**Band gap, formation energy and density in crystals that contain magnesium**

For 14 crystals that contain magnesium I computed the band gap, formation energy and density using r2SCAN as implemented in the unnamed code. The values are collected below. The column with mean atomic mass is taken from the formula, not from any calculation.

| crystal | structure | band gap (eV) | mean atomic mass (u) | formation energy (eV/atom) | density (g/cm³) |
|---|---|---|---|---|---|
| MgGa2Te3Se | P1 | 2.001 | 89.4 | −0.675 | 4.80 |
| CaMgBiF | P4/nmm | 1.066 | 73.1 | −1.934 | 5.42 |
| Ca2MgTe3 | Cc | 3.247 | 81.2 | −1.435 | 3.33 |
| MgCo6Si6 | P6/mmm | 0.000 | 42.0 | −0.351 | 6.01 |
| MgZn4CdO6 | Cm | 1.245 | 41.2 | −1.746 | 5.49 |
| Mg2ZnSi3N6 | Cm | 1.807 | 23.5 | −0.881 | 3.66 |
| MgCd2CoO4 | P3m1 | 0.000 | 46.5 | −1.528 | 5.54 |
| MgZnO2 | Pmc2_1 | 2.661 | 30.4 | −2.251 | 4.28 |
| MgZn3Bi2S | P4/mmm | 0.000 | 95.8 | 0.104 | 6.19 |
| MgZnIN | R3m | 0.000 | 57.6 | −0.386 | 5.60 |
| Mg4ZnHgSe2S4 | Cm | 2.018 | 54.1 | −1.247 | 3.78 |
| MgZn4O5 | I-4m2 | 1.558 | 36.6 | −1.868 | 5.15 |
| Mg8SiGe2Sn | I4/mmm | 0.356 | 40.5 | −0.280 | 2.99 |
| MgHg4Se5 | I-4m2 | 0.000 | 122.2 | −0.490 | 7.03 |

I see the density and the band gap moving in opposite directions in most cases: a crystal with a higher density usually has a smaller band gap. Compare MgGa2Te3Se with Mg8SiGe2Sn: the first has the higher density (4.80 g/cm³ against 2.99 g/cm³) and still the larger band gap (2.001 eV against 0.356 eV). I cannot tell from these calculations whether every one of these crystals can be made. Some are known only on paper.